## Distance to the site's neighbours and change in volume per atom across platinum-doped crystals that contain iron

Here are calculated distance to the site's neighbours and change in volume per atom for 9 platinum-doped crystals that contain iron. The calculations were done with PET-OMat-S in UPET.

| crystal | crystal structure | defect | mean distance to neighbours (Å) | change in volume (%) |
|---|---|---|---|---|
| FeAuPd6 | P4/mmm | Pt-doped, cell of 32 atoms | 2.806 | −0.5 |
| FeRuBi2O6 | R3 | Pt-doped, cell of 40 atoms | 2.054 | 0.4 |
| MnAlFe2 | Immm | Pt-doped, +0.75% biaxial strain in the (100) plane, cell of 32 atoms | 2.531 | 0.7 |
| FePd | R-3m | Pt-doped, cell of 32 atoms | 2.740 | 0.8 |
| MnFe2O4 | spinel | Pt-doped, cell of 28 atoms | 2.059 | 1.2 |
| ZrFe2 | cubic Laves | Pt-doped, cell of 24 atoms | 2.580 | 1.3 |
| FeNi | P4/mmm | Pt-doped, cell of 32 atoms | 2.562 | 1.5 |
| FeNi3 | Cu3Au type | Pt-doped, cell of 32 atoms | 2.558 | 1.7 |
| FeNi4 | I4/m | Pt-doped, cell of 30 atoms | 2.553 | 1.7 |

Between distance to the site's neighbours and change in volume per atom there is no clear pattern in this table.